## Table of formation energy, effective hole mass and band gap for crystals that contain oxygen

Below are the formation energy, effective hole mass and band gap of 13 crystals that contain oxygen. All values come from PBEsol calculations run in VASP.

```
crystal            formation energy (eV/atom)  hole mass (mₑ)  band gap (eV)
Sc2SnO5 (Pnma)                        -2.7382            4.32           2.95
YV2InO8 (I-4)                         -2.5837            2.24           1.99
VZn2BO6 (R3)                          -1.9904            2.12           2.27
Zr2TiSnO8 (Pmma)                      -2.9467            2.08           1.91
Hg2SiH2O5 (Imm2)                      -1.2400            2.07           0.88
ZrAg2WO6 (R-3)                        -1.9146            1.74           1.33
LiTa2AgO6 (R-3)                       -2.4000            1.53           1.85
TiSiO4 (Fmmm)                         -2.9417            1.49           3.42
K2BiSbO4 (C2)                         -1.5181            1.43           1.62
ZrTi2SnO8 (Pmm2)                      -2.7856            1.11           2.34
Hf2SnO6 (P-3m1)                       -2.9236            0.98           2.62
ScTaSn2O6 (Fm-3m)                     -2.3358            0.37           1.78
SrPbO2 (Pma2)                         -1.9748            0.29           1.14
```

For the effective hole mass, the range runs from 0.29 mₑ for SrPbO2 up to 4.32 mₑ for Sc2SnO5. We see no clear link between the effective hole mass and the band gap for these crystals.